Elastic constant C44 and formation energy in a set of crystals of space group P-3m1

For 10 crystals of space group P-3m1, the elastic constant C44 and formation energy were calculated with SevenNet-l3i5, using SevenNet, and the results are collected in the following table.

| crystal | C44 (GPa) | formation energy (eV/atom) |
|---|---|---|
| BaCa2F6 | 36.1 | −3.911 |
| ZrTi2Pb3O9 | 64.3 | −2.324 |
| AlGaIn2O4 | 25.4 | −1.720 |
| Hf2CrN3 | 119.7 | −1.332 |
| Zr2MoN3 | 103.6 | −1.142 |
| Al3Ni2Ru | 41.8 | −0.714 |
| Al3NiCu | 41.6 | −0.442 |
| ReMoP2 | 153.5 | −0.421 |
| AlInCu2Se4 | 4.8 | −0.353 |
| Al3Te2S | 41.0 | −0.244 |

No clear connection between the formation energy and the elastic constant C44 can be seen among these crystals. The formation energy is highest for Al3Te2S, at −0.244 eV/atom, and lowest for BaCa2F6, at −3.911 eV/atom.